## Elastic constant C12, volume per atom, net spin moment per atom and density computed for crystals that contain silver

This entry recorded the elastic constant C12, volume per atom, net spin moment per atom and density of 6 crystals that contain silver. All values were calculated at the PBE level with VASP 6.6.1.

```
crystal,C12 (GPa),volume per atom (Å³),net moment per atom (μB),density (g/cm³)
Cs2CrAgCl6 (P-3m1),6,31.31,0.30,3.4
AlCoAgRu (F-43m),154,14.11,0.48,8.7
Rb2CrAgF6 (Fm-3m),35,16.82,0.30,4.4
CoAg (CsCl type),135,14.44,0.84,9.6
CoAg (P4/nmm),76,14.48,0.86,9.6
AlCoAgPt (P4mm),92,14.44,0.30,11.2
```

The table showed a tendency for crystals of larger volume per atom to have a lower elastic constant C12. The highest elastic constant C12 was calculated for AlCoAgRu, at 154 GPa, and the lowest elastic constant C12 for Cs2CrAgCl6, at 6 GPa.